A table of net spin moment per atom, density, degree of spin polarisation near the Fermi level and mean nearest-neighbour distance for crystals that contain yttrium

The table lists net spin moment per atom, density, degree of spin polarisation near the Fermi level and mean nearest-neighbour distance for 11 crystals that contain yttrium. All values were obtained from PBEsol calculations in VASP.

```
crystal           structure  net moment per atom (μB)  density (g/cm³)  degree of spin polarisation (%)  mean nearest-neighbour distance (Å)
GdYSb2                 R-3m                       1.7              7.0                             0.88                                3.070
TbYZn4               P6/mmm                       1.0              7.3                            55.91                                2.723
LuYFe4                F-43m                       1.0              9.2                            10.41                                2.639
Y2Mn2AlSb              Amm2                       0.9              5.9                            28.51                                2.736
YMnS3      cubic perovskite                       0.7              4.3                            21.35                                2.447
YInFe2O6                R32                       0.5              6.6                            55.50                                1.974
Y3CoO6                P-62m                       0.3              4.2                            88.91                                2.033
La2YTiO6               P3m1                       0.1              6.2                            98.64                                2.229
YSc2TiO6             P4/mmm                       0.1              4.3                           100.00                                2.138
Y2TiCoO6              Fm-3m                       0.1              5.9                            77.95                                2.031
YNiO3                  R-3c                       0.1              6.4                            15.01                                1.972
```

The 6 crystals that contain oxygen have a mean net spin moment per atom of 0.2 μB, the others 1.1 μB. A larger net spin moment per atom mostly goes with a larger mean nearest-neighbour distance, though not in every case. This does not hold for YInFe2O6 and La2YTiO6: YInFe2O6 has the larger net spin moment per atom (0.5 μB against 0.1 μB), but its mean nearest-neighbour distance is smaller (1.974 Å against 2.229 Å).